Table of band gaps for crystals of space group P3m1 that contain selenium

I used FLEUR with LDA to calculate the band gaps of 10 crystals of space group P3m1 that contain selenium, and the table lists the results. Before these calculations, I relaxed the crystal structures with PBE. The mean atomic mass is fixed by the formula of each crystal and is therefore not a calculated result.

| crystal | mean atomic mass (u) | band gap (eV) |
|---|---|---|
| MgZn3Se2S2 | 55.31 | 1.213 |
| MgCdSeS | 61.94 | 0.933 |
| Zn3Pb5SeS7 | 95.97 | 0.641 |
| ZnCdSeS | 72.21 | 0.469 |
| ZnCd2TeSe2 | 95.96 | 0.230 |
| Zn2CdTeSe2 | 88.12 | 0.184 |
| CdHgSeS | 106.01 | 0.000 |
| ZnCd3Te2Se2 | 101.97 | 0.000 |
| Cd4Hg2Se5S | 106.48 | 0.000 |
| MgGeSe2 | 63.72 | 0.000 |

As a tendency, the band gap and the mean atomic mass run in opposite directions: the crystals whose band gap is larger mostly have a mean atomic mass that is lower. Compared with MgGeSe2, Zn3Pb5SeS7 has a larger band gap, 0.641 eV against 0.000 eV. Its mean atomic mass, however, is higher: 95.97 u for Zn3Pb5SeS7 and 63.72 u for MgGeSe2. Taking the 3 crystals that contain magnesium as a group, I obtain a mean band gap of 0.715 eV, against 0.218 eV for all other entries.